Crystals of four elements: transverse speed of sound and band gap

This table holds calculated values of the transverse speed of sound and band gap for 18 crystals of four elements. The calculations were done in the unnamed plane-wave code at the PBEsol level. We should remember that PBEsol tends to give band gaps below the measured values.

```
crystal      structure  transverse speed of sound (km/s)  band gap (eV)
NaLaHf2O6       P4/mmm                               3.4            3.5
Cs3LaLu2S6        C2/m                               2.2            2.0
ScGa4In3O12       C2/m                               3.5            1.9
ThNaCuS3          Cmcm                               1.9            1.8
SiGeSnN4            Pm                               3.5            1.7
Al2GaAg3O6        C2/m                               3.0            1.3
Ba2ZrPdO6        Fm-3m                               3.7            1.2
LiTa2CuO6          R-3                               3.0            1.0
ZnGa2SnN4        I-42m                               3.6            0.7
GaIn3AsP3           Pm                               2.6            0.2
Sc4Au4GeSn3      P-43m                               2.3            0.2
LuYB4C4           P4/m                               4.7            0.0
NaLuRhSb         F-43m                               2.2            0.0
InCuSeS             C2                               2.0            0.0
Sr6SiGeO2       P4/mmm                               3.0            0.0
BaSrPCl         P4/mmm                               2.4            0.0
HfTaNbN3          I4mm                               3.2            0.0
Ti2VMoN2          Imm2                               3.9            0.0
```

The transverse speed of sound ranges from 1.9 km/s for ThNaCuS3 up to 4.7 km/s for LuYB4C4. If we compare the transverse speed of sound with the band gap, no consistent pattern appears for these crystals. The mean transverse speed of sound is 2.0 km/s among the 3 crystals that contain sulfur and 3.2 km/s among the rest.